Computed density of states near the Fermi level and Fermi velocity across crystals of two elements

Runs with LDA in FLEUR give the density of states near the Fermi level and Fermi velocity of 8 crystals of two elements shown below. All structures were relaxed with r2SCAN before these calculations. The calculations do not produce the mean atomic mass. The formula determines it.

```
crystal  structure  DOS within 0.2 eV of the Fermi level (states/eV per atom)  mean atomic mass (u)  mean Fermi velocity (×10⁵ m/s)
Cu3Ag         Cmmm                                                        0.3                    75                            9.91
AlNi     CsCl type                                                        0.4                    43                            7.48
InSb         I-4m2                                                        0.4                   118                           11.67
NbMo     CsCl type                                                        0.6                    94                            8.32
MgZr          R-3m                                                        0.6                    58                            4.25
Ca3Ga        Fm-3m                                                        0.7                    47                            3.87
CoBi     NiAs type                                                        0.9                   134                            4.08
Pd3Pt        P-6m2                                                        2.2                   129                            2.52
```

Sorting by density of states near the Fermi level roughly reverses the order by Fermi velocity: the higher the density of states near the Fermi level, the lower the Fermi velocity, on the whole. Compare InSb with Cu3Ag: the density of states near the Fermi level of InSb is higher at 0.4 states/eV per atom (against 0.3 states/eV per atom), but its Fermi velocity of 11.67 ×10⁵ m/s is higher than the 9.91 ×10⁵ m/s of Cu3Ag. At the top in density of states near the Fermi level stands Pd3Pt with 2.2 states/eV per atom, at the bottom Cu3Ag with 0.3 states/eV per atom.